PBEsol calculations in VASP 6.6.1 gave the elastic constant C12, mean nearest-neighbour distance and Young's modulus listed here for 16 crystals that contain magnesium.

```
crystal      structure  C12 (GPa)  mean nearest-neighbour distance (Å)  Young's modulus (GPa)
CsMgBi          P4/nmm       5.85                               3.2782                  27.34
MgCd3       Cu3Au type      45.51                               3.0756                  34.44
Li3Mg            Fm-3m      18.23                               2.9595                  18.24
MgPb2Se3         P-3m1      36.34                               2.9071                  73.87
MgAuSn    half-Heusler      61.27                               2.7782                  81.14
MgPtSb    half-Heusler      80.14                               2.7163                 101.47
MgCdTeSe          P3m1      35.96                               2.6412                  35.12
Mg4AsBr5         P-62m      32.38                               2.6033                  24.96
MgCuSe2          P-6m2      71.62                               2.5107                  39.67
Mg3TeS2           P31m      41.28                               2.4935                  40.70
MgZn2Se3         I-4m2      29.05                               2.4697                  60.12
CaMg2PN         P4/mmm      57.13                               2.3121                 165.49
K2MgF4          I4/mmm      25.64                               2.1681                  70.84
Mg3CuO4          Pm-3m     110.58                               2.0992                 268.83
MgCu3O4         P4/mmm     125.36                               2.0861                 158.28
MgCr2O4         spinel     155.89                               1.9791                 192.35
```

At the extremes of mean nearest-neighbour distance stand CsMgBi with 3.2782 Å and MgCr2O4 with 1.9791 Å. Broadly, Young's modulus and mean nearest-neighbour distance run opposite, so a higher Young's modulus usually means a smaller mean nearest-neighbour distance. The trend fails for MgPb2Se3 against Mg4AsBr5. With the higher Young's modulus (73.87 GPa against 24.96 GPa), MgPb2Se3 has the larger mean nearest-neighbour distance (2.9071 Å against 2.6033 Å).